The following table gives calculated values for 6 crystals with the rock-salt structure. The bulk modulus, transverse speed of sound and lattice parameter a were computed with revPBE, and all runs were performed with VASP.

| crystal | bulk modulus (GPa) | transverse speed of sound (km/s) | a (Å) |
|---|---|---|---|
| ZrN | 241.5 | 4.55 | 4.61 |
| ScN | 190.6 | 5.98 | 4.54 |
| TiN | 268.7 | 5.88 | 4.27 |
| VC | 297.3 | 6.02 | 4.18 |
| ZrC | 216.1 | 4.93 | 4.73 |
| TiC | 243.5 | 6.00 | 4.36 |

In general, the larger the lattice parameter a, the lower the transverse speed of sound, with some exceptions. This does not hold for ScN and TiN. The lattice parameter a is 4.54 Å for ScN and 4.27 Å for TiN, while the transverse speed of sound is 5.98 km/s and 5.88 km/s, so the transverse speed of sound of ScN is higher. The values of transverse speed of sound are bounded by those of VC and ZrN, at 6.02 km/s and 4.55 km/s respectively.